For 9 crystals that contain palladium, we calculated the maximum instantaneous d-shell moment and maximum lasting d-shell moment with PBEsol+DMFT, using w2dynamics, and collect the results in the following table. Before these calculations, the structures were relaxed with a different method, PBEsol. The calculations assume a paramagnet at 600 K. Unlike the other columns, the mean atomic mass does not come from the calculations but simply from the formula.

```json
[
  {"crystal": "FePd3", "structure": "P4/mmm", "max. instantaneous moment of a d shell (μB)": 3.1, "max. lasting moment of a d shell (μB)": 3.0, "mean atomic mass (u)": 93.8},
  {"crystal": "FeNiPd2", "structure": "P2/m", "max. instantaneous moment of a d shell (μB)": 3.0, "max. lasting moment of a d shell (μB)": 2.8, "mean atomic mass (u)": 81.8},
  {"crystal": "Fe2PdPt", "structure": "Pmmm", "max. instantaneous moment of a d shell (μB)": 2.8, "max. lasting moment of a d shell (μB)": 2.6, "mean atomic mass (u)": 103.3},
  {"crystal": "FeCo2Pd", "structure": "P4/mmm", "max. instantaneous moment of a d shell (μB)": 2.7, "max. lasting moment of a d shell (μB)": 2.4, "mean atomic mass (u)": 70.0},
  {"crystal": "FeCo6Pd", "structure": "Pmm2", "max. instantaneous moment of a d shell (μB)": 2.6, "max. lasting moment of a d shell (μB)": 2.2, "mean atomic mass (u)": 64.5},
  {"crystal": "CoPd", "structure": "R-3m", "max. instantaneous moment of a d shell (μB)": 2.0, "max. lasting moment of a d shell (μB)": 1.9, "mean atomic mass (u)": 82.7},
  {"crystal": "Ti2MnAl2FePd2", "structure": "P-4m2", "max. instantaneous moment of a d shell (μB)": 1.9, "max. lasting moment of a d shell (μB)": 0.7, "mean atomic mass (u)": 59.2},
  {"crystal": "HfAlPd2", "structure": "Heusler", "max. instantaneous moment of a d shell (μB)": 0.8, "max. lasting moment of a d shell (μB)": 0.0, "mean atomic mass (u)": 104.6},
  {"crystal": "AuPd2Sn", "structure": "P3m1", "max. instantaneous moment of a d shell (μB)": 0.6, "max. lasting moment of a d shell (μB)": 0.0, "mean atomic mass (u)": 132.1}
]
```

For the 6 crystals that contain iron, the mean maximum lasting d-shell moment comes to 2.3 μB. The other crystals give a mean of 0.6 μB. Looking down the table, one sees that the maximum lasting d-shell moment mostly follows the maximum instantaneous d-shell moment: crystals with a larger maximum instantaneous d-shell moment usually have a larger maximum lasting d-shell moment.